# Computed effective hole mass and density across crystals of space group R3m

For 16 crystals of space group R3m, the effective hole mass and density were calculated with PBE using VASP. The results are given below.

| crystal | hole mass (mₑ) | density (g/cm³) |
|---|---|---|
| Rb4MoSe3S | 2.327 | 3.48 |
| CsLiTa2O6 | 1.718 | 7.19 |
| Tl3SbTe3 | 0.779 | 7.01 |
| Si4SnC5 | 0.612 | 4.16 |
| VCu3Se3S | 0.604 | 4.85 |
| Mg2Zn3Cd2S7 | 0.542 | 3.63 |
| VAu3Se3S | 0.425 | 6.93 |
| Al5P4N | 0.380 | 2.42 |
| ZrSi4C5 | 0.361 | 3.76 |
| Be4CdTeS4 | 0.349 | 3.69 |
| Be3Cd4Te6Se | 0.291 | 5.35 |
| MgMnTe2 | 0.282 | 4.18 |
| Si6Ge | 0.215 | 2.74 |
| Zn7Te5Se2 | 0.205 | 5.34 |
| ZnCdTe2 | 0.152 | 5.48 |
| Si2Ge3 | 0.088 | 4.08 |

No consistent relation between the density and the effective hole mass is apparent here. The effective hole mass ranges from 0.088 mₑ for Si2Ge3 to 2.327 mₑ for Rb4MoSe3S.